Table of point defects in crystals that contain vanadium with distance to the site's neighbours and change in volume per atom

Here are 11 point defects in crystals that contain vanadium with their distance to the site's neighbours and change in volume per atom. These values come from SevenNet-0 calculations run in SevenNet 0.13.0.

```
crystal    crystal structure                      defect  mean distance to neighbours (Å)  change in volume (%)
V2ZnO6                    C2  Ti-doped, cell of 36 atoms                            1.776                  -1.5
V2Cd2O7                 C2/m   N-doped, cell of 33 atoms                            1.776                  -0.1
YVO4                I4_1/amd   W-doped, cell of 36 atoms                            1.814                   1.7
LuVO4                 I4_1/a  Ta-doped, cell of 24 atoms                            1.886                   1.4
LaVO4               I4_1/amd  Sn-doped, cell of 36 atoms                            1.966                   1.8
V2AlC               P6_3/mmc                    12.5% Cl                            2.157                   1.4
VCdAgO4                 Pnma  Cu-doped, cell of 28 atoms                            2.186                  -1.3
Hf2Ti2VN5               I4mm                       10% C                            2.202                   0.9
VAl3                  I4/mmm                    11.1% Cr                            2.736                  -0.4
V3Pt                   Pm-3n                    16.7% Hf                            2.851                   7.2
VGe3                   Pm-3n  Si-doped, cell of 32 atoms                            2.896                  -1.0
```

The change in volume per atom ranges from -1.5 % for Ti-doped V2ZnO6 up to 7.2 % for V3Pt with 16.7% Hf. For these crystals, knowing the distance to the site's neighbours doesn't tell you much about the change in volume per atom.